Data for elemental crystals: calculated Fermi velocity and density of states near the Fermi level

We calculated the Fermi velocity and density of states near the Fermi level of 10 elemental crystals with LDA. The calculations were run in VASP 6.6.1, and the results are collected in the table below. All structures were first relaxed with r2SCAN. Only then were the listed properties calculated, with a different method.

```
crystal  structure  mean Fermi velocity (×10⁵ m/s)  DOS within 0.2 eV of the Fermi level (states/eV per atom)
In          I4/mmm                          14.649                                                      0.448
Sn        I4_1/amd                          12.501                                                      0.483
Mo             bcc                           7.856                                                      0.638
Ru             fcc                           6.858                                                      1.069
Pt          I4/mmm                           6.588                                                      1.122
Ru             hcp                           6.497                                                      0.807
V              bcc                           3.943                                                      1.816
Ra             bcc                           3.581                                                      1.143
Pt        P6_3/mmc                           3.354                                                      1.776
Ti             hcp                           2.541                                                      1.239
```

The highest density of states near the Fermi level in the table belongs to V (1.816 states/eV per atom). The lowest density of states near the Fermi level belongs to In (0.448 states/eV per atom). As a rule, crystals with a higher density of states near the Fermi level have a lower Fermi velocity, though the tendency is not strict. Compare V with Ti: the density of states near the Fermi level of V is higher (1.816 states/eV per atom against 1.239 states/eV per atom), while its Fermi velocity is higher (3.943 ×10⁵ m/s against 2.541 ×10⁵ m/s). This runs against the tendency.